# Formation energy, maximum atomic spin moment and density of states near the Fermi level of crystals of three elements

None of the values below were measured. The formation energy, maximum atomic spin moment and density of states near the Fermi level of these 9 crystals of three elements were calculated with PBE+D3(BJ) in GPAW 26.7.0. Of all the numbers in the table, only the mean atomic mass is fixed by the formula instead of calculated.

| crystal | structure | formation energy (eV/atom) | mean atomic mass (u) | max. spin moment of an atom (μB) | DOS within 0.2 eV of the Fermi level (states/eV per atom) |
|---|---|---|---|---|---|
| VCrS4 | P-6m2 | -0.898 | 38.53 | 0.56 | 0.36 |
| TiPS3 | R-3 | -0.826 | 35.00 | 0.43 | 0.46 |
| NiRuCl6 | C2 | -0.680 | 46.56 | 1.21 | 0.54 |
| TaFeS4 | P3m1 | -0.808 | 60.84 | 1.61 | 0.57 |
| NbVS4 | Pm | -1.078 | 45.35 | 0.82 | 0.60 |
| NiIrCl6 | C2 | -0.642 | 57.95 | 1.16 | 0.64 |
| Fe4Te3S | P4mm | -0.170 | 79.78 | 1.89 | 0.67 |
| VSnTe4 | P2/m | -0.187 | 113.34 | 0.99 | 0.71 |
| VBrO | Pmmn | -1.667 | 48.95 | 1.83 | 0.78 |

Fe4Te3S tops the list for maximum atomic spin moment with 1.89 μB, while TiPS3 comes last with 0.43 μB. As a rule, mean atomic mass and maximum atomic spin moment rise together in this table. Not every pair fits. With a mean atomic mass of 113.34 u, VSnTe4 is ahead of VBrO at 48.95 u, but its maximum atomic spin moment of 0.99 μB is smaller than the 1.83 μB of VBrO.